**Results for point defects in crystals that contain zirconium, defect formation energy, density of states near the Fermi level and outward shift of the neighbours**

This table covers 8 point defects in crystals that contain zirconium. For each, the defect formation energy, density of states near the Fermi level and outward shift of the neighbours were computed with PBE. Quantum ESPRESSO 7.5 was used.

```
crystal   crystal structure                                       defect  defect formation energy (eV)  DOS within 0.4 eV of the Fermi level (states/eV per atom)  mean outward shift of neighbours (Å)
Zr4HfN5                C2/m   Zr vacancy (site 2 of 2), cell of 29 atoms                          2.40                                                       0.28                                  0.09
Zr3TaC4                R-3m   Zr vacancy (site 2 of 2), cell of 31 atoms                          8.70                                                       0.29                                  0.09
ZrAl3                I4/mmm          Al-on-Zr antisite, cell of 36 atoms                          0.70                                                       0.35                                  0.00
ZrHf2CN2             I4/mmm                  C vacancy, cell of 29 atoms                          1.69                                                       0.30                                  0.07
ZrTiN2                 Pmmn                 Ti vacancy, cell of 31 atoms                          3.20                                                       0.39                                  0.07
ZrTa2C3               P-3m1          Ta-on-Zr antisite, cell of 24 atoms                          0.78                                                       0.32                                 -0.05
ZrW2            cubic Laves           W-on-Zr antisite, cell of 24 atoms                          1.24                                                       0.50                                 -0.02
Zr                   P6/mmm  Zr vacancy (14-fold site), cell of 35 atoms                          3.06                                                       1.15                                  0.00
```

Of these crystals, 3 contain nitrogen. Their mean outward shift of the neighbours is 0.08 Å. For the others, it is 0.00 Å. Crystals with a higher defect formation energy mostly have a larger outward shift of the neighbours as well. This is a tendency, not a strict rule. Against this tendency, the outward shift of the neighbours of the Ti vacancy in ZrTiN2 (0.07 Å) is smaller than that of the Zr vacancy in Zr4HfN5 (0.09 Å), although the Ti vacancy in ZrTiN2 has a higher defect formation energy (3.20 eV against 2.40 eV). All defects are taken as neutral, and their energies refer to atoms exchanged with the pure elements.